**Band gaps of crystals that contain oxygen**

The band gaps listed here for 11 crystals that contain oxygen are calculated values (LAK, VASP 6.6.1). Structures were relaxed beforehand with r2SCAN. Unlike the other columns, the mean atomic mass is fixed by the formula alone.

<table>
<tr><th>crystal</th><th>structure</th><th>band gap (eV)</th><th>mean atomic mass (u)</th></tr>
<tr><td>CaSO4</td><td>Cmcm</td><td>6.84</td><td>23</td></tr>
<tr><td>BaGeO3</td><td>P2_12_12_1</td><td>4.36</td><td>52</td></tr>
<tr><td>Y4HfGe3O14</td><td>R-3m</td><td>4.33</td><td>44</td></tr>
<tr><td>TiSnO4</td><td>I-4m2</td><td>2.89</td><td>38</td></tr>
<tr><td>TaAgO3</td><td>R-3c</td><td>2.48</td><td>67</td></tr>
<tr><td>WMoO6</td><td>Cmmm</td><td>0.63</td><td>47</td></tr>
<tr><td>Al4TeSeO4</td><td>Cmmm</td><td>0.00</td><td>38</td></tr>
<tr><td>LaAl2FeO6</td><td>P4/mmm</td><td>0.00</td><td>34</td></tr>
<tr><td>Ta2PdO6</td><td>P4_2/mnm</td><td>0.00</td><td>63</td></tr>
<tr><td>ScTiO3</td><td>R3m</td><td>0.00</td><td>28</td></tr>
<tr><td>ZrHf2NbO8</td><td>C222</td><td>0.00</td><td>56</td></tr>
</table>

A plot of band gap against mean atomic mass for these crystals would show scatter rather than a trend. Whether each of these crystals can actually be made is not settled by such calculations, and some are purely hypothetical.